## A comparison of density, volume per atom and net spin moment per atom across crystals of space group P4/mmm

Listed below are the density, volume per atom and net spin moment per atom of 7 crystals of space group P4/mmm, each of them calculated at the PBEsol level with VASP 6.6.1.

| crystal | density (g/cm³) | volume per atom (Å³) | net moment per atom (μB) |
|---|---|---|---|
| CaSm | 4.2 | 37.70 | 3.38 |
| ZnCoTe2 | 7.9 | 19.99 | 0.00 |
| Na5NiSO2 | 2.4 | 18.43 | 0.11 |
| Sc2AlCo | 4.3 | 16.87 | 0.13 |
| Mn3Zn4Re | 9.7 | 13.17 | 1.20 |
| Co3PdPt2 | 14.5 | 12.84 | 1.10 |
| HfTi2PbO6 | 8.3 | 11.52 | 0.00 |

The highest density in the table is found for Co3PdPt2, namely 14.5 g/cm³, and the lowest for Na5NiSO2, namely 2.4 g/cm³. In most cases, a crystal whose density is higher than that of another has the smaller volume per atom of the two, though some pairs depart from this pattern. An exception can be seen in CaSm compared with Na5NiSO2, since CaSm has a higher density (4.2 g/cm³ as opposed to 2.4 g/cm³) but a larger volume per atom (37.70 Å³ as opposed to 18.43 Å³). Although CaSm has the larger volume per atom, it is the denser of the two, because its atoms are heavier on average, with a mean atomic mass of 95 u against 26 u for Na5NiSO2.